The maximum atomic spin moment and surface energy shown here were obtained from PBEsol calculations in SIESTA for 8 films that contain manganese.

\begin{tabular}{lrrrr}
\hline
crystal & crystal structure & film & max. spin moment of an atom (μB) & surface energy (J/m²) \\
\hline
MnAu4(110) & I4/m & 9.1 Å & 4.179 & 1.71 \\
MnCo2WP2(100) & Pmn2\_1 & 7.1 Å & 3.060 & 2.78 \\
Mn3CrTe4(10-10) & P-3m1 & 3.6 Å & 3.968 & 0.66 \\
SrMnCuAs2(100) & I-4m2 & 8.1 Å & 3.994 & 1.16 \\
MnSe2(001) & Pa-3 & 5.8 Å & 3.172 & 0.50 \\
MnAlNi2(110) & Heusler & 8.1 Å & 3.646 & 2.28 \\
Mn2RuSi(110) & F-43m & 4.0 Å & 3.529 & 2.96 \\
MnPt3(111) & Cu3Au type & 20.1 Å & 4.016 & 2.23 \\
\hline
\end{tabular}

The maximum atomic spin moment and the surface energy did not appear to be related in any clear way.